Calculations with r2SCAN in the unnamed plane-wave code provide the phonon-limited resistivity at 300 K and Drude plasma energy of the 7 crystals that contain titanium compiled below.

| crystal | structure | resistivity from phonons at 300 K (μΩ cm) | Drude plasma energy (eV) |
|---|---|---|---|
| TiCu4Ru | F-43m | 80.0 | 2.48 |
| Ti2In | P6_3/mmc | 78.5 | 3.26 |
| Ti3AlCu2 | P4/mmm | 33.4 | 4.28 |
| TiTaN | P4/nmm | 33.0 | 3.68 |
| TiAlMo2 | P4/mmm | 19.0 | 4.54 |
| TiTaAl2 | I4/mmm | 16.4 | 4.98 |
| TiTaSi3Ge | C2 | 12.8 | 4.31 |

The Drude plasma energy of TiTaAl2, 4.98 eV, is the highest Drude plasma energy in the set. At the other end lies TiCu4Ru, with 2.48 eV. A higher Drude plasma energy generally goes with a lower phonon-limited resistivity at 300 K in this set. The tendency does not hold for Ti3AlCu2 relative to TiTaN: with 4.28 eV against 3.68 eV, Ti3AlCu2 has the higher Drude plasma energy, but its phonon-limited resistivity at 300 K of 33.4 μΩ cm is higher than that of TiTaN, 33.0 μΩ cm. Averaged over the 3 crystals that contain aluminium, the Drude plasma energy is 4.60 eV. For the remaining crystals, the mean is 3.43 eV.